The density and mean nearest-neighbour distance of 10 crystals that contain bismuth follow. They were calculated with the unnamed code, using LDA.

| crystal | structure | density (g/cm³) | mean nearest-neighbour distance (Å) |
|---|---|---|---|
| In5Bi3 | I4/mcm | 9.232 | 3.16 |
| GaBiTeSe2 | R3m | 7.480 | 2.77 |
| BiSbSe3 | R3m | 7.183 | 2.84 |
| SrBiAsO6 | P312 | 6.289 | 1.94 |
| Ba2PbBiO6 | C2/m | 8.412 | 2.26 |
| Li2BiAsO6 | P4/m | 6.116 | 1.95 |
| BaBiClO2 | Cmcm | 6.728 | 2.47 |
| Bi2Te2Se | R-3m | 8.121 | 3.03 |
| AlGa2InBi3As | Cm | 6.845 | 2.60 |
| ZnBi | Pbca | 8.988 | 2.64 |

As a rule, the mean nearest-neighbour distance is larger where the density is higher. The rule is not strict. Compare Ba2PbBiO6 and BiSbSe3. The density of Ba2PbBiO6 is higher: 8.412 g/cm³ against 7.183 g/cm³. But its mean nearest-neighbour distance is smaller: 2.26 Å against 2.84 Å. Likewise, the density of ZnBi, 8.988 g/cm³, is higher than that of Bi2Te2Se, 8.121 g/cm³. The mean nearest-neighbour distance of ZnBi is smaller, however: 2.64 Å compared with 3.03 Å. The mean nearest-neighbour distance is largest for In5Bi3, 3.16 Å, and smallest for SrBiAsO6, 1.94 Å. A calculated result says nothing about synthesis. Some of these crystals are known only on paper.